Computed formation energies for crystals that contain vanadium

We ran PBEsol calculations in Quantum ESPRESSO for 18 crystals that contain vanadium. The table shows the resulting formation energies. Mean atomic masses come from the formulas, not from the calculations.

| crystal | mean atomic mass (u) | formation energy (eV/atom) |
|---|---|---|
| Ti3VO6 (R3) | 29.05 | −2.8754 |
| NbVO5 (Pm) | 31.98 | −2.4571 |
| V3MoO8 (P2/m) | 31.40 | −2.3371 |
| TiV2RuO8 (C222) | 31.57 | −2.1774 |
| Ti3Nb2V2N7 (R3m) | 37.81 | −1.5303 |
| TaVN2 (P321) | 64.98 | −1.2746 |
| TaNb2VN4 (R-3m) | 59.22 | −1.1540 |
| TiNbV2S8 (Cmm2) | 41.59 | −0.9662 |
| VMo2N3 (P-6m2) | 47.48 | −0.8553 |
| VP2 (C2/m) | 37.63 | −0.7469 |
| VGaS2 (R-3m) | 46.20 | −0.7322 |
| V5SnN6 (C2/m) | 38.12 | −0.7231 |
| ZrVWC2 (R3m) | 70.01 | −0.4293 |
| VFe7B4 (Cmm2) | 40.42 | −0.4022 |
| TiVMnFe (P4mm) | 52.40 | −0.3530 |
| VGaGe (Fdd2) | 64.43 | −0.2509 |
| VSbTe4 (Pmn2_1) | 113.85 | −0.0466 |
| VNiPt (P4/nmm) | 101.57 | 0.1679 |

VNiPt has the highest formation energy, at 0.1679 eV/atom. Ti3VO6 has the lowest formation energy, at −2.8754 eV/atom. The mean atomic mass and the formation energy mostly go together: a higher mean atomic mass usually means a higher formation energy. TaVN2 and VFe7B4 break the trend. With 64.98 u, the mean atomic mass of TaVN2 is higher than the 40.42 u of VFe7B4. The formation energy of TaVN2 is lower, though: −1.2746 eV/atom against −0.4022 eV/atom. For the 4 crystals that contain oxygen, the formation energy averages −2.4617 eV/atom. The remaining crystals average −0.6641 eV/atom.